# Density and band gap of crystals of space group P6_3/mmc that contain sulfur

The table below covers 10 crystals of space group P6_3/mmc that contain sulfur. The density and band gap in it were calculated with PBE, using Quantum ESPRESSO 7.5.

```
crystal,density (g/cm³),band gap (eV)
NaS,2.006,1.2
YMnS3,3.595,0.0
Cs2S,4.122,2.1
NaNbS2,4.140,0.6
BaZrS3,4.164,0.0
BaVS3,4.215,0.0
LiNbS2,4.280,0.7
ScTlS2,5.539,0.9
PbS,6.034,1.4
TaPbS2,8.476,0.0
```

The density spans from 2.006 g/cm³ for NaS up to 8.476 g/cm³ for TaPbS2. So here the band gap doesn't follow the density in any obvious way. If you look at Cs2S and NaNbS2, the density is close, 4.122 g/cm³ versus 4.140 g/cm³, but the band gap is 2.1 eV versus 0.6 eV, which is a clear difference.